**Surface energy, work function and mean nearest-neighbour distance of films with (111) faces**

Calculations with PBEsol, carried out in GPAW 26.7.0, yielded the surface energy, work function and mean nearest-neighbour distance of the 9 films with (111) faces shown in the table.

```
crystal,crystal structure,film,surface energy (J/m²),work function (eV),mean nearest-neighbour distance (Å)
NiCu2(111),fluorite,9.3 Å,1.29,5.21,2.3062
Ru(111),fcc,4.3 Å,2.63,5.16,2.5175
NiSi2(111),fluorite,15.6 Å,1.21,4.62,2.3215
InAg3(111),Cu3Au type,7.2 Å,0.85,4.51,2.9047
Al3Cu(111),Cu3Au type,4.5 Å,0.97,4.33,2.7143
Al2Pt(111),antifluorite,13.6 Å,1.31,4.20,2.5207
In2Au(111),antifluorite,15.1 Å,0.69,4.14,2.8248
Ta(111),bcc,6.6 Å,3.05,3.86,2.6761
Sn(111),fcc,8.2 Å,0.41,3.72,3.1559
```

A general tendency is observed for the work function to fall as the mean nearest-neighbour distance rises. One departure is seen for InAg3(111), whose mean nearest-neighbour distance of 2.9047 Å is larger than the 2.6761 Å of Ta(111), while its work function of 4.51 eV is larger than the 3.86 eV of Ta(111). The largest mean nearest-neighbour distance in the table is found for Sn(111) (3.1559 Å), the smallest for NiCu2(111) (2.3062 Å).